Calculated with PBEsol in VASP: surface energy, band gap and mean nearest-neighbour distance of 8 films that contain antimony.

```
crystal,crystal structure,film,surface energy (J/m²),band gap (eV),mean nearest-neighbour distance (Å)
OsSbS(001),P2_1/c,11.6 Å,1.411,0.00,2.381
InCo2Sb(100),P2_1,14.8 Å,1.392,0.00,2.498
GaPt2Sb(100),Pmn2_1,5.7 Å,1.231,0.00,2.523
Ga4Sb3As(010),Cm,10.6 Å,0.563,0.47,2.540
GaAlSb2(100),P-4m2,10.9 Å,0.608,0.44,2.647
Al2InSb3(010),Imm2,20.0 Å,0.625,0.51,2.688
Li2RuSb2(010),Cmcm,7.0 Å,0.175,0.00,2.719
LaSb(001),rock salt,9.7 Å,0.580,0.00,3.183
```

Sorting by mean nearest-neighbour distance brings out an inverse trend. A larger mean nearest-neighbour distance generally means a lower surface energy. Against the trend, Al2InSb3(010) has a larger mean nearest-neighbour distance than Ga4Sb3As(010), 2.688 Å against 2.540 Å, and a surface energy that is higher, 0.625 J/m² against 0.563 J/m². Of all entries, OsSbS(001) shows the highest surface energy (1.411 J/m²) and Li2RuSb2(010) the lowest (0.175 J/m²). The mean nearest-neighbour distance of GaPt2Sb(100) (2.523 Å) hardly differs from that of Ga4Sb3As(010) (2.540 Å). Their surface energy, at 1.231 J/m² and 0.563 J/m², differs a good deal.